Crystals that contain sulfur: minimum direct gap, elastic constant C44, linear thermal expansion coefficient at 300 K and Poisson's ratio

The table below lists the minimum direct gap, elastic constant C44, linear thermal expansion coefficient at 300 K and Poisson's ratio of 12 crystals that contain sulfur, all calculated with PBEsol in VASP 6.6.1.

```
crystal            minimum direct gap (eV)  C44 (GPa)  linear thermal expansion at 300 K (×10⁻⁶/K)  Poisson's ratio
CoAsS (P2_13)                         1.11       99.6                                            8             0.20
SnPbSeS (R3m)                         1.48       50.8                                           20             0.26
GeSnSeS (R3m)                         0.16       40.4                                           14             0.24
AlGaCdS4 (I-4)                        2.42       34.1                                            7             0.27
MgGeS3 (R-3)                          1.05       29.2                                           11             0.31
RbBiS2 (R-3m)                         1.68       26.8                                           19             0.26
Cd3HgS4 (P-43m)                       0.58       25.4                                            4             0.37
NaLiS (P4/nmm)                        3.10       25.0                                           27             0.23
Li2ZnSnS4 (I-42m)                     1.77       21.2                                            9             0.32
MgS (wurtzite)                        3.31       17.7                                            4             0.36
KLiS (P4/nmm)                         3.18       16.2                                           27             0.24
CuInS2 (R-3m)                         1.12        3.1                                            3             0.41
```

The 3 crystals that contain lithium have a mean linear thermal expansion coefficient at 300 K of 21 ×10⁻⁶/K, the others one of 10 ×10⁻⁶/K. There is a tendency in the table: a higher Poisson's ratio mostly comes with a smaller linear thermal expansion coefficient at 300 K. The tendency does not hold for SnPbSeS and CoAsS. The Poisson's ratio of SnPbSeS is higher, 0.26 compared with 0.20, but its linear thermal expansion coefficient at 300 K, 20 ×10⁻⁶/K, is larger than that of CoAsS, 8 ×10⁻⁶/K.